# Crystals that contain ruthenium: mean nearest-neighbour distance and density

The table lists the mean nearest-neighbour distance and density of 13 crystals that contain ruthenium, calculated with PW91 in Quantum ESPRESSO 7.5. The column of mean atomic mass is derived from the formula and is not a result of the calculations.

```
crystal   structure  mean atomic mass (u)  mean nearest-neighbour distance (Å)  density (g/cm³)
RuSi2      fluorite                  52.4                               2.4609             5.69
ScRu      CsCl type                  73.0                               2.7786             7.34
AlRu      CsCl type                  64.0                               2.6012             7.85
Al2Ru3Si      P-3m1                  64.2                               2.5522             8.11
LaRu2        P6/mmm                 113.7                               2.7127             8.26
RuSi      CsCl type                  64.6                               2.5442             8.45
Ru6SiGe2        P-6                  86.6                               2.4279            10.05
InRu      CsCl type                 107.9                               2.7968            10.64
Ru2N           R-3m                  72.0                               2.1338            10.69
HfRuN          P3m1                  97.9                               2.1587            11.96
RuOs          P-3m1                 145.6                               2.6782            17.18
RuOs          P-6m2                 145.6                               2.6750            17.18
RuOs        WC type                 145.6                               2.6794            17.20
```

In the table, RuOs (WC type) has the highest density, at 17.20 g/cm³, and RuSi2 has the lowest density, at 5.69 g/cm³. A higher density generally goes with a higher mean atomic mass. An exception: Ru2N, with a higher density than LaRu2 (10.69 g/cm³ against 8.26 g/cm³), has a mean atomic mass of 72.0 u, which is lower than the 113.7 u of LaRu2. Density equals mean atomic mass over volume per atom. For LaRu2 the mean atomic mass is larger than for Ru2N, but the volume per atom is also larger, 22.86 Å³ against 11.19 Å³, and by a greater factor. Hence LaRu2 is the less dense crystal. With density values of 8.11 g/cm³ and 8.26 g/cm³, Al2Ru3Si and LaRu2 are nearly alike in this respect, yet their mean atomic mass is 64.2 u and 113.7 u, respectively. Mean density: 17.19 g/cm³ for the 3 crystals that contain osmium, 8.90 g/cm³ for the rest. With PW91, calculated volumes tend to be slightly too large. The densities are correspondingly slightly too low.